This screening covered 9 crystals that contain fluorine. Their volume per atom and minimum direct gap were computed with PBEsol in GPAW 26.7.0 and are collected in the table.

| crystal | structure | volume per atom (Å³) | minimum direct gap (eV) |
|---|---|---|---|
| K2SiF6 | Fm-3m | 14.57 | 7.5 |
| Cs2SiF6 | Fm-3m | 19.16 | 7.2 |
| CsSrF3 | cubic perovskite | 21.32 | 6.3 |
| Rb2KAsF6 | Fm-3m | 18.65 | 4.5 |
| TlHClF | Ima2 | 20.26 | 2.6 |
| NbO2F | Amm2 | 14.89 | 2.2 |
| GaInTl2F6 | Fm-3m | 17.49 | 2.0 |
| KNa2IrF6 | Fm-3m | 16.91 | 1.5 |
| BaCdBiF | P4/nmm | 26.01 | 0.2 |

K2SiF6 and BaCdBiF mark the lower and upper limits of the volume per atom, with 14.57 Å³ and 26.01 Å³ respectively. Knowing the volume per atom of a crystal in this set tells us little about its minimum direct gap. For the other crystals the mean volume per atom is 19.86 Å³, whereas the 3 crystals that contain potassium average 16.71 Å³.